# Point defects in crystals that contain tin: substitution energy, distance to the site's neighbours and change in volume per atom

Each of the 14 point defects in crystals that contain tin in the table was calculated with PBEsol using GPAW 26.7.0, and the columns give their substitution energy, distance to the site's neighbours and change in volume per atom.

```
crystal     crystal structure                      defect  substitution energy (eV)  mean distance to neighbours (Å)  change in volume (%)
Ge2SnTe2Se               P3m1   S-doped, cell of 24 atoms                      0.00                             2.87                  -0.8
Ta6SnPb                  Pm-3  Ge-doped, cell of 32 atoms                     -1.73                             2.86                  -1.2
CdSnAs2                 I-42d  Bi-doped, cell of 32 atoms                      1.05                             2.77                   1.2
Si2GeSn                  Pmm2  In-doped, cell of 24 atoms                      0.55                             2.72                   1.8
Cu2ZnSnSe4              I-42m  Ag-doped, cell of 32 atoms                      0.33                             2.56                   1.5
Si6SnC                    R3m  Bi-doped, cell of 32 atoms                      0.85                             2.55                   0.7
Si3Ge12Sn                  Pm  Al-doped, cell of 32 atoms                      0.44                             2.50                   0.1
SnGeSiC                   R3m  Bi-doped, cell of 28 atoms                      1.45                             2.47                   1.9
Si2Ge3Sn                   Cm  Al-doped, cell of 24 atoms                     -0.02                             2.45                  -1.8
Cs6ZnSnS6                  Cm   P-doped, cell of 28 atoms                      2.49                             2.45                   0.2
Ge6SnC                   P3m1  In-doped, cell of 32 atoms                     -0.07                             2.36                  -0.2
Ge3Sn3N8                 R-3m  Bi-doped, cell of 28 atoms                      3.08                             2.25                   2.5
Si3Ge2SnC2               P3m1  In-doped, cell of 32 atoms                     -0.15                             2.24                  -0.3
SnC                      P3m1  Sb-doped, cell of 30 atoms                      1.64                             2.15                   0.5
```

Of the crystals listed, Bi-doped Ge3Sn3N8 has the highest substitution energy, 3.08 eV, and Ge-doped Ta6SnPb the lowest, -1.73 eV. If the crystals are compared in pairs, the one with the higher substitution energy mostly has the larger change in volume per atom too. The trend does not hold for P-doped Cs6ZnSnS6 and In-doped Si2GeSn. With 2.49 eV, P-doped Cs6ZnSnS6 has the higher substitution energy (against 0.55 eV for In-doped Si2GeSn), but its change in volume per atom is smaller: 0.2 % against 1.8 %.